Consider the following 9 crystals that contain ruthenium. Their mean nearest-neighbour distance and density were calculated using UPET at the PET-MAD-S 1.6 level, and the results are given in the table. The mean atomic mass is simply worked out from the formula, and so stands apart from the calculated values.

```
crystal	structure	mean nearest-neighbour distance (Å)	mean atomic mass (u)	density (g/cm³)
RuP4	P2_1/c	2.2226	44.99	4.770
CoNi2RuSi8	R-3m	2.3247	41.84	5.220
TiRuMo2N2	Imm2	2.0891	61.48	8.695
Ru2Sn3	P-4c2	2.5925	111.65	9.723
Ir3RuO8	C2/m	1.9519	67.14	10.536
Ru2Mo	I4/mmm	2.6785	99.36	11.557
AgPtRu2	P3m1	2.6725	126.27	14.124
Ta2RuOs	Imm2	2.6980	163.30	17.007
RuOs	C2/m	2.6500	145.65	17.542
```

As a general tendency, where the mean atomic mass is higher, the density is higher too. Compare RuP4 with CoNi2RuSi8. The mean atomic mass of RuP4 is higher (44.99 u against 41.84 u), while its density is lower (4.770 g/cm³ against 5.220 g/cm³). The atoms of RuP4 take up more room than those of CoNi2RuSi8, at 15.66 Å³ against 13.31 Å³. Because density is the mean atomic mass divided by the volume per atom, that is the whole reason RuP4 is the less dense, even though its atoms are heavier. The highest density in the table belongs to RuOs, at 17.542 g/cm³, and the lowest to RuP4, at 4.770 g/cm³.